For 8 crystals of space group Pm that contain bismuth, the band gap and formation energy were calculated with PBEsol, using Quantum ESPRESSO, and are collected in the table that follows. The mean atomic mass is given for reference. It is determined by the formula rather than by the calculations.

| crystal | band gap (eV) | formation energy (eV/atom) | mean atomic mass (u) |
|---|---|---|---|
| Ni3Ag3Bi2 | 0.000 | 0.17 | 114.71 |
| AlGa2InBi2As2 | 0.000 | −0.07 | 106.13 |
| AlGa3BiAs3 | 0.000 | −0.19 | 83.74 |
| Mg2In2HgBi | 0.000 | −0.10 | 114.64 |
| BiSbTe2S | 0.201 | −0.19 | 123.60 |
| TaNbBi2O8 | 2.080 | −2.05 | 68.32 |
| La3In4BiO12 | 2.860 | −2.28 | 63.85 |
| LiScNbBiO6 | 2.876 | −2.47 | 44.98 |

A general tendency may be observed here: the larger the band gap, the lower, as a rule, the formation energy.

Calculations of this kind leave open whether every one of these crystals can be made, and some of them exist only on paper.